Below are 11 point defects in crystals that contain oxygen with their change in volume per atom and distance to the site's neighbours. All values come from HSE06 calculations run in VASP.

\begin{tabular}{lrrrr}
\hline
crystal & crystal structure & defect & change in volume (\%) & mean distance to neighbours (Å) \\
\hline
WO3 & P4/nmm & 25\% Ti & -0.24 & 1.907 \\
TiO2 & P4\_2/mnm & Pt-doped, cell of 24 atoms & 0.73 & 1.996 \\
ZnO & zinc blende & 12.5\% H & 1.54 & 2.053 \\
ZrO2 & P4\_2/nmc & Ag-doped, cell of 24 atoms & 1.73 & 2.057 \\
YVO4 & I4\_1/amd & 16.7\% Ta & 1.84 & 1.835 \\
MgO & rock salt & Ca-doped, cell of 54 atoms & 1.97 & 2.219 \\
La2O3 & P-3m1 & Si-doped, cell of 30 atoms & 4.82 & 2.964 \\
AlAgO2 & P6\_3/mmc & Pb-doped, cell of 32 atoms & 6.76 & 2.150 \\
SnO2 & rutile & 12.5\% Se & 14.27 & 2.486 \\
SrCu2O2 & I4\_1/amd & 25\% Cd & 15.91 & 2.278 \\
MgGeO3 & R-3 & 16.7\% S & 21.20 & 2.518 \\
\hline
\end{tabular}

Crystals with a larger distance to the site's neighbours mostly have a larger change in volume per atom as well. Si-doped La2O3 and SrCu2O2 with 25% Cd break the pattern. Si-doped La2O3 has the larger distance to the site's neighbours, 2.964 Å to 2.278 Å, but its change in volume per atom is smaller, 4.82 % to 15.91 %. Pt-doped TiO2 and YVO4 with 16.7% Ta also go against the trend: Pt-doped TiO2 has the larger distance to the site's neighbours (1.996 Å against 1.835 Å), yet its change in volume per atom is smaller than that of YVO4 with 16.7% Ta (0.73 % against 1.84 %). The change in volume per atom is largest for MgGeO3 with 16.7% S and smallest for WO3 with 25% Ti, with values of 21.20 % and -0.24 %.